# On the density and mean nearest-neighbour distance of elemental crystals

We calculated the density and mean nearest-neighbour distance of 17 elemental crystals with PBE+D3, running VASP, and the values are set out in the table below.

| crystal | structure | density (g/cm³) | mean nearest-neighbour distance (Å) |
|---|---|---|---|
| Au | fcc | 19.020 | 2.8973 |
| Ag | hcp | 10.597 | 2.8661 |
| Bi | Fmmm | 10.280 | 3.1001 |
| Cu | fcc | 9.302 | 2.5221 |
| Cd | hcp | 8.584 | 2.9922 |
| Zn | hcp | 7.624 | 2.6212 |
| In | I4/mmm | 7.181 | 3.3207 |
| In | hcp | 7.115 | 3.3149 |
| Sn | P4_32_12 | 6.337 | 2.8985 |
| Sn | P6_3/mmc | 5.460 | 2.8577 |
| Sn | diamond | 5.449 | 2.8642 |
| Ge | diamond | 5.117 | 2.4829 |
| Al | P6_3/mmc | 2.775 | 2.8285 |
| Sr | bcc | 2.751 | 4.0957 |
| B | R-3m | 2.505 | 1.7200 |
| Be | hcp | 1.976 | 2.1832 |
| Mg | hcp | 1.832 | 3.1354 |

Of all the crystals listed, Au had the highest density and Mg the lowest. Across these crystals, the mean nearest-neighbour distance did not follow the density in any recognisable way. For Al and Sr, the density was almost the same (2.775 g/cm³ and 2.751 g/cm³), while the mean nearest-neighbour distance was not (2.8285 Å and 4.0957 Å).